We calculated surface energy and work function for 9 films with (001) faces with PBEsol in Quantum ESPRESSO, and the results are collected in the table below.

```
crystal          crystal structure    film  surface energy (J/m²)  work function (eV)
Na2CdFeAs2(001)              P-4m2  21.6 Å                  0.227                 2.3
Pb(001)                        fcc   7.4 Å                  0.495                 3.8
In(001)                     I4/mmm   8.6 Å                  0.558                 4.1
TiRuGe(001)                 P4/nmm  18.2 Å                  1.041                 3.9
ZrNb2CN2(001)               I4/mmm  13.3 Å                  1.268                 3.1
TiAl2(001)                I4_1/amd  18.1 Å                  1.767                 4.3
ZrNb(001)                   P2_1/m   5.7 Å                  1.886                 3.4
HfC(001)                 rock salt   7.0 Å                  1.995                 3.9
Ti4VCN4(001)                  Immm  14.9 Å                  2.996                 3.4
```

The work function is largest for TiAl2(001), at 4.3 eV, and smallest for Na2CdFeAs2(001), at 2.3 eV. Knowing the surface energy of a crystal here tells you little about its work function.